**Maximum zone-centre phonon frequency without LO shift and formation energy in crystals that contain silicon**

Using UPET and PET-MAD-S 1.6, I worked out the maximum zone-centre phonon frequency without LO shift and formation energy of 13 crystals that contain silicon. The results are gathered in the table.

| crystal | structure | max. phonon at Γ, no LO shift (cm⁻¹) | formation energy (eV/atom) |
|---|---|---|---|
| Si3Ge2PbC2 | Cm | 888 | 0.344 |
| Si5Sn3Pb6 | R3m | 429 | 0.329 |
| Si5C3 | P-43m | 709 | 0.134 |
| Mg3In3Si2 | Pm | 289 | 0.087 |
| MgAl2InSi2 | Pmn2_1 | 356 | 0.075 |
| W5Si2Ge | Ima2 | 462 | -0.042 |
| Pt7Si2Ge2 | P3m1 | 393 | -0.356 |
| TaSi2 | I4/mmm | 345 | -0.376 |
| BaSi2 | CdI2 type | 415 | -0.438 |
| NbVMoSi6 | P2 | 433 | -0.455 |
| Hf3Si4N7 | Immm | 751 | -0.611 |
| ScNbSi2 | Pmn2_1 | 427 | -0.785 |
| Si5GeN8 | I-4 | 949 | -1.030 |

The formation energy tells me little about the maximum zone-centre phonon frequency without LO shift here. The two do not seem to be related in any clear way. The 4 crystals that contain germanium have a mean maximum zone-centre phonon frequency without LO shift of 673 cm⁻¹, the others one of 462 cm⁻¹. Si5GeN8 has the highest maximum zone-centre phonon frequency without LO shift here (949 cm⁻¹), while Mg3In3Si2 sits at the other end with 289 cm⁻¹.